This table gives calculated band gap and formation energy for 9 crystals of space group P2 that contain oxygen. The method is PBEsol, and the calculations were done in ABINIT. The mean atomic mass is not a calculated result. It follows from the chemical formula.

```
crystal     mean atomic mass (u)  band gap (eV)  formation energy (eV/atom)
LuScTa2O8                     59            4.1                      -3.292
LuTa2AlO8                     58            3.6                      -3.119
HfSn3O8                       55            2.2                      -2.154
TaNbIn2O8                     53            3.4                      -2.363
YScTa2O8                      52            4.2                      -3.304
ZrHfTiSnO8                    47            3.2                      -2.939
GeSn3O8                       46            1.2                      -1.672
SiSn3O8                       43            1.6                      -1.893
SnSiO4                        35            2.7                      -2.062
```

Where the band gap is larger, the formation energy is mostly lower. TaNbIn2O8 and ZrHfTiSnO8 go against this. Although TaNbIn2O8 has the larger band gap of the two (3.4 eV and 3.2 eV), its formation energy of -2.363 eV/atom is higher than the -2.939 eV/atom of ZrHfTiSnO8. YScTa2O8 has the largest band gap in the table, 4.2 eV. The smallest band gap belongs to GeSn3O8, at 1.2 eV. With PBEsol, calculated band gaps tend to come out smaller than measured values.